### Crystals of three elements, maximum zone-centre phonon frequency without LO shift and minimum direct gap

Calculated values, LDA in CP2K: maximum zone-centre phonon frequency without LO shift and minimum direct gap for 13 crystals of three elements, one row per crystal. Unlike the other columns, the mean atomic mass is not computed but read off the formula.

```
crystal           mean atomic mass (u)  max. phonon at Γ, no LO shift (cm⁻¹)  minimum direct gap (eV)
ScGaN2 (R-3m)                    35.67                                   653                     2.84
B4AsP3 (R3m)                     26.39                                   817                     2.75
Cd3SnBr8 (P-6m2)                 91.26                                   211                     1.85
YGaN2 (I4_1/amd)                 46.66                                   644                     1.56
Tl3Br2Cl (P-6m2)                134.73                                   154                     1.54
Al4AsP3 (Pmm2)                   34.47                                   443                     1.36
Mo2TeSe3 (P3m1)                  92.74                                   348                     1.13
Ca3AsI3 (Pm-3m)                  82.27                                   199                     1.12
GaB2P3 (Imm2)                    30.71                                   754                     0.65
Al4P3N (P-43m)                   26.86                                   526                     0.56
Cd3SeS2 (P3m1)                   80.05                                   298                     0.53
ScAlN2 (P4/mmm)                  24.99                                   654                     0.49
Si2GeSn (P-4m2)                  61.88                                   386                     0.31
```

I get the lowest maximum zone-centre phonon frequency without LO shift for Tl3Br2Cl (154 cm⁻¹) and the highest maximum zone-centre phonon frequency without LO shift for B4AsP3 (817 cm⁻¹). Crystals with a higher mean atomic mass mostly have a lower maximum zone-centre phonon frequency without LO shift, though not in every case.

ScGaN2 and Al4P3N do not fit the trend: mean atomic mass 35.67 u against 26.86 u, yet maximum zone-centre phonon frequency without LO shift 653 cm⁻¹ against 526 cm⁻¹, so the maximum zone-centre phonon frequency without LO shift of ScGaN2 is higher. Mean maximum zone-centre phonon frequency without LO shift: 684 cm⁻¹ over the 3 crystals that contain gallium, 404 cm⁻¹ over all others.